The gap between filled and empty levels and maximum atomic spin moment of point defects in crystals that contain boron

None of the numbers below were measured. The gap between filled and empty levels and maximum atomic spin moment of these 8 point defects in crystals that contain boron were calculated with LAK in VASP 6.6.1. Before these calculations, the structures had been relaxed with PBEsol.

| crystal | crystal structure | defect | gap between filled and empty levels (eV) | max. spin moment of an atom (μB) |
|---|---|---|---|---|
| AlB5N6 | R3 | Si-doped, cell of 48 atoms | 1.3 | 0.26 |
| GdB3O6 | C2/c | Y-doped, cell of 40 atoms | 5.3 | 6.71 |
| Al3GaB2N6 | Cm | N vacancy (site 6 of 6), cell of 35 atoms | 0.2 | 0.29 |
| BN | wurtzite | Hg-doped, cell of 36 atoms | 0.0 | 0.17 |
| AlGa2BN4 | Pm | B vacancy, cell of 31 atoms | 0.7 | 0.55 |
| MgTiB2O6 | R-3 | Bi-doped, cell of 40 atoms | 0.5 | 0.15 |
| FeBO3 | R-3c | Fe vacancy, cell of 39 atoms | 0.9 | 4.16 |
| BP | zinc blende | P vacancy, cell of 31 atoms | 0.0 | 0.11 |

Averaged over the 3 crystals that contain oxygen, the gap between filled and empty levels is 2.2 eV. Averaged over all the others, it is 0.4 eV. A larger gap between filled and empty levels mostly comes with a larger maximum atomic spin moment. The trend does not hold for Si-doped AlB5N6 and the B vacancy in AlGa2BN4. With 1.3 eV against 0.7 eV, Si-doped AlB5N6 is the one whose gap between filled and empty levels is larger, but its maximum atomic spin moment is smaller (0.26 μB against 0.55 μB).